Calculated formation energy, density of states near the Fermi level and volume per atom of crystals of space group P6_3/mmc

Using PBE as implemented in VASP, the formation energy, density of states near the Fermi level and volume per atom of 9 crystals of space group P6_3/mmc were calculated. The results are shown below.

```
crystal,formation energy (eV/atom),DOS within 0.2 eV of the Fermi level (states/eV per atom),volume per atom (Å³)
BaCuP,-0.7416,0.1,23.605
NaZnSn,-0.1033,0.3,23.342
NiSb,0.0414,0.7,21.418
PdPt2,0.1407,1.9,15.801
Li2AgP,-0.5088,0.1,15.709
MnGaPt,-0.4512,0.6,15.102
CoCuSn,0.1653,0.7,14.518
Co2Pd,0.2029,1.2,12.829
Ni2Ge,-0.2790,0.6,11.952
```

Crystals with a higher formation energy mostly also have a higher density of states near the Fermi level. Not every pair follows the pattern. For NaZnSn and MnGaPt, the formation energies are -0.1033 eV/atom and -0.4512 eV/atom, so NaZnSn has the higher formation energy, yet the densities of states near the Fermi level are 0.3 states/eV per atom and 0.6 states/eV per atom, and the density of states near the Fermi level of NaZnSn is the lower one.